Crystals of space group Amm2: mean nearest-neighbour distance and band gap

This update covers 10 crystals of space group Amm2, with the mean nearest-neighbour distance and band gap of each calculated with PBEsol in ABINIT.

```
crystal	mean nearest-neighbour distance (Å)	band gap (eV)
RbNbO3	2.08	2.19
AlGa3AsP3	2.37	1.19
MgZn2CdO4	1.98	0.71
Ag3Ru3Mo2	2.62	0.00
KNbS3	2.48	0.00
Zr3Ru2WSi3	2.57	0.00
RbNbS3	2.50	0.00
VMoSi3Ge	2.59	0.00
Sn2Pb6Te5Se3	3.08	0.00
RbNbSe3	2.63	0.00
```

Where the band gap is larger, the mean nearest-neighbour distance is usually smaller. Compare RbNbO3 with MgZn2CdO4. The band gap is larger for RbNbO3 (2.19 eV against 0.71 eV), but the mean nearest-neighbour distance of RbNbO3 is larger (2.08 Å against 1.98 Å).

The mean nearest-neighbour distance is largest for Sn2Pb6Te5Se3 and smallest for MgZn2CdO4, with values of 3.08 Å and 1.98 Å. The mean nearest-neighbour distance grows steadily along RbNbO3 2.08 Å, RbNbS3 2.50 Å, RbNbSe3 2.63 Å, where only one element moves down its group.